Ionisation energy and electron affinity for a set of sheets that contain selenium

We calculated the ionisation energy and electron affinity of 17 sheets that contain selenium with r2SCAN+D3(BJ). The calculations used VASP 6.6.1. The table gives the results.

```
crystal               form  ionisation energy (eV)  electron affinity (eV)
Zr3Se2S4          2 layers                     6.4                    5.27
Sn4TeSe4S3    single layer                     6.2                    5.24
Hf2Se3S           2 layers                     6.0                    5.06
Hf3Se5S       single layer                     6.0                    4.91
CdPSe3            2 layers                     5.9                    4.15
Bi2Se3            3 layers                     5.8                    5.04
Hf2TiSe6      single layer                     5.7                    5.32
Bi2Sb4Te3Se6  single layer                     5.6                    4.62
ZrSe3             2 layers                     5.6                    4.92
AgSbP2Se6         2 layers                     5.5                    4.08
BiSbTe2Se     single layer                     5.3                    4.34
WMoSe4            2 layers                     5.3                    3.88
Hf2TeSe2S         2 layers                     5.2                    4.86
BiSb3Te4Se2   single layer                     5.2                    4.28
MoTeSe            3 layers                     5.0                    3.92
Hf3Te2Se2S2       2 layers                     5.0                    4.94
WSeS              4 layers                     4.7                    3.58
```

The ionisation energy is highest for Zr3Se2S4, at 6.4 eV, and lowest for WSeS, at 4.7 eV. A trend links the two properties. When the electron affinity is larger, the ionisation energy is usually higher as well. Compare Hf3Te2Se2S2 with CdPSe3. The electron affinity of Hf3Te2Se2S2 is larger, at 4.94 eV against 4.15 eV. But its ionisation energy is lower, at 5.0 eV against 5.9 eV.